Worked example with crystals of three elements: minimum optical phonon frequency and Poisson's ratio

In this example, UPET and PET-OMAD-S were used to calculate the minimum optical phonon frequency and Poisson's ratio for 9 crystals of three elements, and the results are collected in the table below.

| crystal | min. optical phonon at Γ (cm⁻¹) | Poisson's ratio |
|---|---|---|
| VWSi4 (Cmmm) | 192.4 | 0.192 |
| Ti3Mo3C5 (Cm) | 166.5 | 0.251 |
| TiWSi2 (P-6m2) | 163.6 | 0.318 |
| ZrGeO4 (I-4m2) | 151.4 | 0.360 |
| HfMoC (P3m1) | 130.6 | 0.333 |
| WMo5N6 (C2/m) | 125.8 | 0.259 |
| PtIrMo6 (Pm-3) | 88.0 | 0.343 |
| CuAu3Sn4 (C2/m) | 39.1 | 0.365 |
| Ge2Pb2C (Cm) | 19.5 | 0.353 |

As a general pattern, the Poisson's ratio tends to be lower where the minimum optical phonon frequency is higher. Some crystals may not follow it. Exceptions do occur, such as ZrGeO4 compared with WMo5N6. With 151.4 cm⁻¹ against 125.8 cm⁻¹, ZrGeO4 has the higher minimum optical phonon frequency, but its Poisson's ratio (0.360) is higher than that of WMo5N6 (0.259). On average, the minimum optical phonon frequency is 160.6 cm⁻¹ for the 3 crystals that contain tungsten and 99.2 cm⁻¹ for the remaining ones.